Listed are 11 point defects in crystals that contain gallium and their maximum gap near the Fermi level, change in volume per atom and distance to the site's neighbours. The calculations used r2SCAN and were carried out in VASP 6.6.1.

```
crystal     crystal structure                      defect  max. gap near the Fermi level (eV)  change in volume (%)  mean distance to neighbours (Å)
Al2GaInSb4                 Cm  Mg-doped, cell of 32 atoms                                 0.9                -0.374                            2.770
GaInAsP                   R3m  Te-doped, cell of 32 atoms                                 0.3                 2.643                            2.709
AlGa4AsP4                 R3m  Pb-doped, cell of 30 atoms                                 0.9                 3.050                            2.672
Al2GaSb3                 P3m1  Si-doped, cell of 36 atoms                                 0.4                 0.166                            2.654
GaAlAs2                   R3m                    12.5% Sn                                 1.1                 2.175                            2.621
Al3Ga2As5                 R3m  In-doped, cell of 30 atoms                                 1.4                 1.491                            2.605
YSc4GaN6                 P2/m   O-doped, cell of 24 atoms                                 0.9                -0.199                            2.295
Ga2O3                    R-3c                     16.7% N                                 1.2                 2.172                            2.050
GaAlP2                   P3m1   N-doped, cell of 36 atoms                                 1.3                -3.009                            2.047
GaAl3N4                    Pm  Mg-doped, cell of 32 atoms                                 4.0                 1.410                            2.041
GaPbBO4                  Pnma  Ge-doped, cell of 28 atoms                                 2.7                -3.535                            1.917
```

The maximum gap near the Fermi level ranges from 0.3 eV for Te-doped GaInAsP to 4.0 eV for Mg-doped GaAl3N4. In most pairs of crystals, the one with the larger distance to the site's neighbours has the smaller maximum gap near the Fermi level. Compare Mg-doped Al2GaInSb4 with Si-doped Al2GaSb3. With 2.770 Å against 2.654 Å, Mg-doped Al2GaInSb4 has the larger distance to the site's neighbours. Its maximum gap near the Fermi level, however, is larger, at 0.9 eV against 0.4 eV. The distance to the site's neighbours of N-doped GaAlP2 is 2.047 Å, close to the 2.041 Å of Mg-doped GaAl3N4. The maximum gap near the Fermi level, however, is 1.3 eV for N-doped GaAlP2 and 4.0 eV for Mg-doped GaAl3N4.